## Calculated ionisation energy and band gap of films that contain sodium

The ionisation energy and band gap given here for 12 films that contain sodium come from PBE0@PBE calculations in GPAW. Structures had been relaxed with PBEsol before these calculations.

| crystal | crystal structure | film | ionisation energy (eV) | band gap (eV) |
|---|---|---|---|---|
| NaPF6(001) | Fm-3m | 7.8 Å | 11.82 | 10.3 |
| NaNbO3(11-20) | R3c | 8.2 Å | 8.68 | 5.4 |
| Na2BrCl(110) | P4/mmm | 8.7 Å | 7.88 | 6.6 |
| NaTaO3(11-20) | R3c | 5.5 Å | 7.33 | 6.4 |
| CsK3Na2Br6(11-20) | – | 7 Å, Na at the surface | 7.30 | 5.7 |
| Na3PS4(001) | I-43m | 17.3 Å | 6.81 | 4.2 |
| Na2CdSnSe4(010) | C2/m | 8.0 Å | 6.40 | 3.1 |
| NaC(110) | I4_1/acd | 4.7 Å | 5.97 | 5.5 |
| NaInTe2(101) | I4/mcm | 10.8 Å | 5.74 | 2.2 |
| NaBiTe2(11-20) | R3m | 7.9 Å | 5.71 | 2.2 |
| NaSbTe2(11-20) | R-3m | 8.7 Å | 5.20 | 2.0 |
| NaSrAs(10-10) | P-62m | 6.7 Å | 3.68 | 1.5 |

Where the ionisation energy is higher, the band gap is mostly larger as well. NaNbO3(11-20) and NaTaO3(11-20) run against the tendency. NaNbO3(11-20) has the higher ionisation energy, 8.68 eV against 7.33 eV, yet the smaller band gap, 5.4 eV against 6.4 eV.